Using r2SCAN as implemented in the unnamed code, we obtain the density of states near the Fermi level and basal-plane phonon-limited resistivity at 300 K of 12 crystals that contain silicon, shown in the table. Some of these crystals exist only on paper, and calculations of this kind do not tell whether the others can be made.

```
crystal     structure  DOS within 0.2 eV of the Fermi level (states/eV per atom)  basal-plane phonon-limited resistivity at 300 K (μΩ cm)
WSi2           I4/mmm                                                      0.069                                                       12
MoSi2          I4/mmm                                                      0.070                                                       16
Ni2Pt2SiGe       P4mm                                                      0.121                                                       10
Ni2Pd2SiGe       P4mm                                                      0.148                                                       11
TaMo2SiC4        P3m1                                                      0.248                                                       34
TiMoSi4        P4/mmm                                                      0.309                                                       20
Ti2WSi2        P4/mbm                                                      0.370                                                       30
Ti2TaSi2       P4/mbm                                                      0.406                                                       22
Ti4AlSiN2       P-6m2                                                      0.437                                                       20
ZrNi2Si2       I4/mmm                                                      0.548                                                       16
VMoSiC           P3m1                                                      0.701                                                       68
Zr2TiSi2       P4/mbm                                                      0.919                                                       50
```

The basal-plane phonon-limited resistivity at 300 K ranges from 10 μΩ cm for Ni2Pt2SiGe to 68 μΩ cm for VMoSiC. In most cases, the crystal with the higher density of states near the Fermi level also has the higher basal-plane phonon-limited resistivity at 300 K. ZrNi2Si2 departs from this trend: its density of states near the Fermi level is higher than that of TaMo2SiC4 (0.548 states/eV per atom against 0.248 states/eV per atom), yet its basal-plane phonon-limited resistivity at 300 K is lower (16 μΩ cm against 34 μΩ cm).